Ionisation energy and surface energy for a set of films that contain bromine

The ionisation energy and surface energy given here for 10 films that contain bromine were calculated, with LDA as the method and GPAW 26.7.0 as the code.

| crystal | crystal structure | film | ionisation energy (eV) | surface energy (J/m²) |
|---|---|---|---|---|
| CsPbBr3(100) | I4/mcm | 7.9 Å | 6.163 | 0.17 |
| LiBr(001) | rock salt | 10.8 Å | 6.731 | 0.21 |
| Na4Br2O(001) | I4/mmm | 7.3 Å | 4.548 | 0.22 |
| RbBr(110) | CsCl type | 22.4 Å | 5.438 | 0.24 |
| K2BrCl(10-10) | R-3m | 5.1 Å | 5.658 | 0.29 |
| Zn2AsBr(11-20) | R3m | 8.1 Å | 5.468 | 0.32 |
| Na2BrCl(11-20) | R-3m | 8.0 Å | 6.274 | 0.39 |
| TiBrCl(100) | P4/nmm | 6.6 Å | 3.779 | 0.40 |
| BaSrCuBrO2(11-20) | R3m | 8.2 Å | 3.317 | 0.64 |
| Y3C2Br(11-20) | P-3m1 | 7.2 Å | 2.868 | 1.61 |

In most cases, the crystal with the higher surface energy has the lower ionisation energy. An example that does not fit is Na2BrCl(11-20), whose surface energy (0.39 J/m²) is higher than that of Na4Br2O(001) (0.22 J/m²), although its ionisation energy (6.274 eV) is higher than that of Na4Br2O(001) (4.548 eV). The surface energy ranges from 0.17 J/m² for CsPbBr3(100) to 1.61 J/m² for Y3C2Br(11-20).